**Calculated lattice parameter c, mean nearest-neighbour distance and band gap for crystals of space group P4/mcc that contain oxygen**

For 10 crystals of space group P4/mcc that contain oxygen, the lattice parameter c, mean nearest-neighbour distance and band gap were computed at the PBE level in VASP and are listed here. These calculations said nothing about whether each crystal can be made. Some are known only on paper.

```
crystal    c (Å)  mean nearest-neighbour distance (Å)  band gap (eV)
Sr2ZrSnO6   8.38                                2.197          3.154
Sr2HfSnO6   8.34                                2.191          3.308
Sr2HfTaO6   8.25                                2.170          0.000
Sr2HfRuO6   8.16                                2.144          0.000
NbRuPb2O6   8.12                                2.142          0.000
Sr2RuSnO6   8.16                                2.138          0.000
Sr2ZrTiO6   8.22                                2.132          2.533
Sr2HfTiO6   8.17                                2.129          2.580
Sr2TiSnO6   8.15                                2.122          2.427
NbO4        5.43                                1.624          0.000
```

Along Sr2TiSnO6 2.427 eV, Sr2ZrSnO6 3.154 eV, Sr2HfSnO6 3.308 eV, with one element stepping down its group, each step raised the band gap. In most cases, the crystals with the larger lattice parameter c also showed the larger band gap.

The trend did not hold for Sr2HfTaO6 and Sr2TiSnO6: Sr2HfTaO6 had the larger lattice parameter c (8.25 Å, against 8.15 Å for Sr2TiSnO6), but its band gap, 0.000 eV, was smaller than that of Sr2TiSnO6, 2.427 eV. Sr2HfTaO6 and Sr2TiSnO6 were close in lattice parameter c, at 8.25 Å and 8.15 Å, yet far apart in band gap, at 0.000 eV and 2.427 eV. Taking only the 3 crystals that contain ruthenium gave a mean band gap of 0.000 eV. The other crystals averaged 2.000 eV.